### Calculated net spin moment per atom, density and density of states near the Fermi level for crystals that contain tin

The table below lists net spin moment per atom, density and density of states near the Fermi level for 10 crystals that contain tin. All values are calculated, using PBEsol in Quantum ESPRESSO 7.5.

```
crystal             net moment per atom (μB)  density (g/cm³)  DOS within 0.2 eV of the Fermi level (states/eV per atom)
Fe3Sn (Fm-3m)                           1.58              9.2                                                        0.8
Mn2FeSn (Ama2)                          1.32              8.9                                                        0.8
CrSn2 (P6_422)                          0.83              8.1                                                        0.7
MnNi2Sn (Heusler)                       1.00              9.1                                                        0.6
MnSn (P2_13)                            1.11              8.8                                                        0.6
MnSn2 (I4/mcm)                          0.69              8.6                                                        0.5
RuSnPb2O6 (I4/m)                        0.20              9.4                                                        0.4
HfRuSn2O6 (P4/mmm)                      0.11              7.9                                                        0.4
VSnO4 (Cmmm)                            0.17              5.9                                                        0.3
ZrCo2Sn (Heusler)                       0.50              9.1                                                        0.3
```

The net spin moment per atom ranges from 0.11 μB for HfRuSn2O6 to 1.58 μB for Fe3Sn. If you sort by density of states near the Fermi level, the net spin moment per atom mostly rises along with it. A higher density of states near the Fermi level tends to mean a larger net spin moment per atom.

HfRuSn2O6 and ZrCo2Sn go against this. HfRuSn2O6 has the higher density of states near the Fermi level of the two (0.4 states/eV per atom against 0.3 states/eV per atom), but its net spin moment per atom is smaller: 0.11 μB against 0.50 μB. I split the table. The 3 crystals that contain oxygen average 0.16 μB in net spin moment per atom. The remaining ones average 1.00 μB.